For 9 crystals that contain cadmium, the density and mean nearest-neighbour distance were computed with WC in Quantum ESPRESSO 7.5, and the results appear in the table. No calculation was needed for the mean atomic mass, which followed from each formula.

| crystal | structure | density (g/cm³) | mean atomic mass (u) | mean nearest-neighbour distance (Å) |
|---|---|---|---|---|
| MgCdSeS | P3m1 | 4.05 | 61.94 | 2.496 |
| CdS | zinc blende | 4.85 | 72.23 | 2.524 |
| CdSiAs2 | I-42d | 5.05 | 72.58 | 2.438 |
| Cd2SiGeAs4 | I-4 | 5.30 | 78.15 | 2.448 |
| Cd4Te2SeS | P3m1 | 5.61 | 101.98 | 2.654 |
| CdTe | zinc blende | 5.79 | 120.00 | 2.818 |
| Zn3CdO4 | P3m1 | 6.04 | 46.57 | 1.986 |
| CdHgSeS | P3m1 | 6.56 | 106.01 | 2.562 |
| CdAu | NiAs type | 11.88 | 154.69 | 2.769 |

- Broadly, the crystals with the higher mean atomic masses were also those with the larger mean nearest-neighbour distances.
- Not every pair followed this tendency. CdSiAs2 had the higher mean atomic mass (72.58 u against 61.94 u for MgCdSeS), yet its mean nearest-neighbour distance was smaller: 2.438 Å against 2.496 Å.
- The expected order also failed to hold for Cd2SiGeAs4 and CdS. It was Cd2SiGeAs4 that had the higher mean atomic mass, 78.15 u against 72.23 u, but the mean nearest-neighbour distance of Cd2SiGeAs4 was smaller, 2.448 Å against 2.524 Å for CdS.
- No crystal in the table exceeded the mean nearest-neighbour distance of CdTe, which came to 2.818 Å, and none fell below the 1.986 Å of Zn3CdO4.